For 9 crystals of space group Pmm2, the net spin moment per atom and mean nearest-neighbour distance were calculated with PBE using VASP 6.6.1 and are given below.

\begin{tabular}{lrr}
\hline
crystal & net moment per atom (μB) & mean nearest-neighbour distance (Å) \\
\hline
FeCo7 & 1.696 & 2.481 \\
MnFe2Ni3Pd2 & 1.547 & 2.533 \\
MnFeNi4Pt2 & 1.240 & 2.540 \\
ZnFeNiAg & 0.794 & 2.583 \\
Co4Cu5Pt3 & 0.626 & 2.539 \\
MnCu2SnSe4 & 0.570 & 2.465 \\
Co2Ni2Cu3Pd & 0.569 & 2.496 \\
Ni2AuPd & 0.357 & 2.643 \\
CrNi6Mo & 0.220 & 2.492 \\
\hline
\end{tabular}

Knowing the net spin moment per atom of a crystal in this table says little about its mean nearest-neighbour distance.